## Computed minimum direct gaps in crystals of two elements

The values in this table were calculated, not taken from elsewhere: minimum direct gaps for 7 crystals of two elements, from r2SCAN runs in the unnamed plane-wave code. I used structures that had been relaxed beforehand with PBEsol. Unlike the other columns, the mean atomic mass came from the formula alone.

```
crystal           minimum direct gap (eV)  mean atomic mass (u)
PbSe (rock salt)                      0.5                   143
In7Te10 (R32)                         1.4                   122
CoSb3 (Im-3)                          0.5                   106
Sn3N4 (P31c)                          0.7                    59
In2O3 (Ia-3)                          1.7                    56
ZrS2 (P4_2/nmc)                       1.2                    52
Cr2O3 (R-3c)                          2.6                    30
```

The mean atomic mass and the minimum direct gap tended to move in opposite directions: where the mean atomic mass was higher, the minimum direct gap was mostly smaller. In7Te10 and Sn3N4 did not fit this. The mean atomic mass of In7Te10 was higher (122 u against 59 u), but its minimum direct gap was larger, 1.4 eV against 0.7 eV.